# On the ionisation energy and maximum atomic spin moment of single layers

For 6 single layers, ionisation energy and maximum atomic spin moment were calculated with LAK in VASP 6.6.1 and are tabulated below. All crystal structures had been relaxed with r2SCAN before these calculations.

```
crystal	ionisation energy (eV)	max. spin moment of an atom (μB)
MgFeBr3Cl	5.6	3.600
Mg2Fe2I5BrCl2	5.4	3.549
CrPS4	6.3	2.996
Cr2AsPS8	6.4	2.989
CrAsS4	6.4	2.977
CrClO	6.7	2.911
```

Values of ionisation energy run from 5.4 eV (Mg2Fe2I5BrCl2) up to 6.7 eV (CrClO). Broadly, a crystal with a higher ionisation energy has a smaller maximum atomic spin moment. Compared with Mg2Fe2I5BrCl2, MgFeBr3Cl has a higher ionisation energy (5.6 eV, 5.4 eV) and still a larger maximum atomic spin moment (3.600 μB, 3.549 μB).